# Maximum zone-centre phonon frequency without LO shift, lattice parameter a and minimum direct gap of crystals with the rock-salt structure

The table below lists the maximum zone-centre phonon frequency without LO shift, lattice parameter a and minimum direct gap of 8 crystals with the rock-salt structure, all calculated with WC in Quantum ESPRESSO 7.5.

| crystal | max. phonon at Γ, no LO shift (cm⁻¹) | a (Å) | minimum direct gap (eV) |
|---|---|---|---|
| CsI | 60.1 | 7.666 | 3.966 |
| CsBr | 70.1 | 7.216 | 4.423 |
| CsCl | 94.9 | 6.914 | 5.049 |
| RbBr | 82.6 | 6.867 | 4.285 |
| KBr | 108.2 | 6.577 | 4.366 |
| CsF | 111.8 | 5.958 | 5.692 |
| NaBr | 135.3 | 5.951 | 4.046 |
| AgBr | 90.0 | 5.678 | 2.531 |

As a rule of thumb, a larger lattice parameter a goes with a lower maximum zone-centre phonon frequency without LO shift in this table, with some exceptions. One exception: KBr has a larger lattice parameter a than AgBr (6.577 Å against 5.678 Å), while its maximum zone-centre phonon frequency without LO shift is higher (108.2 cm⁻¹ against 90.0 cm⁻¹). If we take the 4 crystals that contain caesium, their lattice parameter a averages 6.939 Å. For the rest of the table the average is 6.268 Å. The series CsF 5.958 Å, CsCl 6.914 Å, CsBr 7.216 Å, CsI 7.666 Å differs in one element only, taken from successive rows of one group. The lattice parameter a rises at every step.